### Table of density of states near the Fermi level and work function for films with (110) faces

Below are density of states near the Fermi level and work function of 10 films with (110) faces, all computed with HSE06 using the unnamed code. All crystal structures had been relaxed with r2SCAN before these calculations.

| crystal | crystal structure | film | DOS within 0.2 eV of the Fermi level (states/eV per atom) | work function (eV) |
|---|---|---|---|---|
| PdPt2(110) | I4/mmm | 9.8 Å | 0.96 | 5.527 |
| Ag8Au(110) | I4/mmm | 12.2 Å | 0.26 | 4.120 |
| Ti2TaBi(110) | P4/mmm | 4.9 Å | 0.79 | 4.194 |
| MnRhSb(110) | half-Heusler | 6.4 Å | 0.38 | 4.375 |
| Al4Ni5Cu(110) | P4/mmm | 4.1 Å | 0.42 | 4.673 |
| Sc5GeTe4(110) | I4/m | 12.9 Å | 0.49 | 3.159 |
| TiRu2Si(110) | Heusler | 6.3 Å | 0.32 | 4.368 |
| La2BiTe(110) | I4_1/amd | 9.2 Å | 0.49 | 3.075 |
| TaAlCu2(110) | P4/mmm | 10.1 Å | 0.43 | 4.410 |
| InAs(110) | rock salt | 8.0 Å | 0.28 | 4.871 |

Values of density of states near the Fermi level run from 0.26 states/eV per atom (Ag8Au(110)) up to 0.96 states/eV per atom (PdPt2(110)). The density of states near the Fermi level and the work function show no clear relation in this table.